Calculated gap between filled and empty levels and defect formation energy for point defects in crystals that contain oxygen

Using GPAW with PBEsol, the gap between filled and empty levels and defect formation energy were calculated for 9 point defects in crystals that contain oxygen, and the results are collected in the table below.

| crystal | crystal structure | defect | gap between filled and empty levels (eV) | defect formation energy (eV) |
|---|---|---|---|---|
| TiO2 | P4_2/mnm | O vacancy, cell of 23 atoms | 0.000 | 4.86 |
| Mg2ZnCdO4 | P4/mmm | Cd-on-Mg antisite, cell of 32 atoms | 0.068 | 3.29 |
| Hf2SiSnO8 | Imm2 | Hf vacancy (site 2 of 2), cell of 23 atoms | 0.000 | 16.41 |
| TiGeO4 | F-43m | Ti-on-Ge antisite, cell of 24 atoms | 3.895 | −4.24 |
| Sc3Al3WO12 | R3 | Al vacancy, cell of 37 atoms | 0.815 | 9.85 |
| MgZnO2 | Pmc2_1 | Mg interstitial, cell of 33 atoms | 1.536 | 1.52 |
| AlBiO3 | R3c | H interstitial, cell of 41 atoms | 0.000 | 2.08 |
| ZrHfGe2O8 | I-4m2 | Ge vacancy (site 2 of 2), cell of 35 atoms | 0.000 | 11.56 |
| MgZn5O6 | P3m1 | O vacancy (site 4 of 6), cell of 35 atoms | 1.245 | 3.80 |

The gap between filled and empty levels and the defect formation energy tend to move in opposite directions, so a larger gap between filled and empty levels usually comes with a lower defect formation energy. An exception is the Al vacancy in Sc3Al3WO12: its gap between filled and empty levels is larger than that of the H interstitial in AlBiO3 (0.815 eV against 0.000 eV), yet its defect formation energy is higher (9.85 eV against 2.08 eV).

The energies of the defects are for the neutral case, where atoms are exchanged with the pure elements.